Summary of formation energy, minimum optical phonon frequency, mean nearest-neighbour distance and Young's modulus for crystals of space group Cmcm

For 13 crystals of space group Cmcm, the formation energy, minimum optical phonon frequency, mean nearest-neighbour distance and Young's modulus were calculated with PET-OMAD-S, using UPET, and are summarised in the table.

| crystal | formation energy (eV/atom) | min. optical phonon at Γ (cm⁻¹) | mean nearest-neighbour distance (Å) | Young's modulus (GPa) |
|---|---|---|---|---|
| In2PbP2 | 0.019 | 30 | 2.592 | 43 |
| RhRu3 | 0.018 | 138 | 2.633 | 447 |
| Cu2AuSn | −0.046 | 56 | 2.665 | 67 |
| Li2RuSb2 | −0.175 | 20 | 2.736 | 33 |
| TiAl2 | −0.356 | 172 | 2.717 | 158 |
| BaPd | −0.476 | 64 | 3.033 | 37 |
| K2LiSb | −0.484 | 58 | 3.099 | 21 |
| InI | −0.553 | 30 | 3.202 | 25 |
| Zn2PdPt | −0.585 | 72 | 2.630 | 170 |
| CaSn | −0.704 | 58 | 3.059 | 56 |
| YSi | −0.929 | 148 | 2.702 | 149 |
| ZrPt | −1.094 | 90 | 2.750 | 141 |
| LiTi2N3 | −1.499 | 204 | 1.930 | 184 |

On the whole, the Young's modulus is lower where the mean nearest-neighbour distance is larger, although the tendency is not strict. One departure from this is found for TiAl2 compared with In2PbP2. The mean nearest-neighbour distance is larger for TiAl2 (2.717 Å against 2.592 Å), but the Young's modulus is higher (158 GPa against 43 GPa). The mean nearest-neighbour distance is largest for InI, with 3.202 Å, and smallest for LiTi2N3, with 1.930 Å. In2PbP2 and RhRu3 have nearly the same mean nearest-neighbour distance (2.592 Å and 2.633 Å) but clearly different values of the Young's modulus (43 GPa and 447 GPa).